We calculated the change in volume per atom and substitution energy of 14 boron-doped crystals using PET-OMAD-S as implemented in UPET, and the results are collected in the following table.

| crystal | crystal structure | defect | change in volume (%) | substitution energy (eV) |
|---|---|---|---|---|
| GePb2C | R3m | B-doped, cell of 28 atoms | −0.188 | −1.41 |
| Si3Ge2C | P3m1 | B-doped, +2.25% biaxial strain in the (0001) plane, cell of 24 atoms | 0.633 | −1.16 |
| Si3Ge2SnC2 | P3m1 | B-doped, cell of 32 atoms | 0.643 | −0.97 |
| Si3C | R-3m | B-doped, cell of 32 atoms | 1.075 | −0.58 |
| Si5Ge3 | Cm | B-doped, cell of 32 atoms | −2.966 | 0.27 |
| Si15Ge | Amm2 | B-doped, cell of 32 atoms | −2.922 | 0.29 |
| Si5Sn | P3m1 | B-doped, cell of 36 atoms | −2.359 | 0.30 |
| Si4GeC3 | P-4m2 | B-doped, cell of 32 atoms | 1.184 | 0.32 |
| Ge11Sn | P3m1 | B-doped, cell of 48 atoms | −2.298 | 0.93 |
| SiGeSn | P-3m1 | B-doped, cell of 24 atoms | −3.764 | 1.13 |
| Al | P6_3/mmc | B-doped, +2% biaxial strain in the (0001) plane, cell of 36 atoms | 0.120 | 1.83 |
| Si5SnC6 | P3m1 | B-doped, cell of 36 atoms | −1.929 | 1.96 |
| Pt3Bi2S2 | I2_13 | B-doped, cell of 28 atoms | −0.590 | 1.97 |
| SiC | R3m | B-doped, cell of 40 atoms | 1.079 | 2.03 |

No systematic connection between the change in volume per atom and the substitution energy is apparent in these data. Of all entries, B-doped Si4GeC3 shows the largest change in volume per atom, 1.184 %, and B-doped SiGeSn the smallest, −3.764 %. Averaged over the 7 crystals that contain carbon, the change in volume per atom is 0.357 %, compared with −2.111 % for the others. The defects considered here are neutral, with energies given for atoms exchanged with the pure elements.